For 12 crystals that contain oxygen, this entry gives minimum direct gaps as obtained from LDA calculations in SIESTA. The geometries used here come from an earlier relaxation with PBEsol. Only the formula is needed for the mean atomic mass, which is therefore not a result of the calculations.

```
crystal      structure  minimum direct gap (eV)  mean atomic mass (u)
TiSiN2O             Cc                      2.4                  24.0
Sc3Al4GaO12         R3                      4.6                  25.2
Na2NbVO6         Fm-3m                      0.5                  28.6
SiGeN2O             Cc                      3.9                  28.9
ZnCr2O4       I4_1/amd                      1.1                  33.3
AlInO3        P6_3/mmc                      2.6                  38.0
HfSi2SnO8        I-4m2                      2.6                  40.1
Mg4Ta2O9          P321                      1.1                  40.2
Ba2SiO4           Pnma                      4.8                  52.4
BaSrHfTiO6      P4/nmm                      1.8                  54.7
ZrHf3O8          P-4m2                      4.2                  62.9
Ba3HfSn2O9      P4/mmm                      1.6                  64.8
```

Ba2SiO4 shows the largest minimum direct gap in the table (4.8 eV), while Na2NbVO6 shows the smallest (0.5 eV). The mean atomic mass gives little guide to the minimum direct gap here. Similar mean atomic mass does not imply similar minimum direct gap: Na2NbVO6 (28.6 u, 0.5 eV) and SiGeN2O (28.9 u, 3.9 eV) show this. Some of these crystals exist only on paper, and calculations like these do not tell whether all of them can be made.